**Calculated minimum optical phonon frequency, minimum direct gap and volume per atom of crystals that contain gallium**

The table lists the minimum optical phonon frequency, minimum direct gap and volume per atom of 9 crystals that contain gallium, as calculated with vdW-DF-cx in SIESTA.

```
crystal            min. optical phonon at Γ (cm⁻¹)  minimum direct gap (eV)  volume per atom (Å³)
AlGa2Sb3 (Imm2)                               52.9                    0.317                 29.67
GaInSe2 (P-6m2)                              -25.8                    0.415                 27.17
GaSe (R3m)                                    57.2                    0.790                 25.23
GaInCu2O4 (P-3m1)                             35.4                    0.868                 12.57
GaInS2 (R3m)                                  50.8                    0.943                 24.06
GaInS2 (P-6m2)                                19.1                    0.994                 23.93
GaCuS2 (R-3m)                                 56.3                    1.379                 19.61
GaCuO2 (R-3m)                                106.7                    1.521                 11.18
GaAgO2 (R-3m)                                 72.1                    1.665                 12.24
```

The largest volume per atom in the table is found for AlGa2Sb3 (29.67 Å³), the smallest for GaCuO2 (11.18 Å³). In general, the minimum direct gap is smaller where the volume per atom is larger.

GaInS2 (P-6m2) and GaInCu2O4 go against this. Although the volume per atom of GaInS2 (P-6m2) (23.93 Å³) is larger than that of GaInCu2O4 (12.57 Å³), a larger minimum direct gap is obtained for GaInS2 (P-6m2): 0.994 eV against 0.868 eV. Among the listed crystals, 3 contain oxygen. Their mean volume per atom is 12.00 Å³, against 24.95 Å³ for the others.

Where a phonon frequency in the table is shown with a minus sign, an imaginary frequency is meant, and the structure is not stable in this form.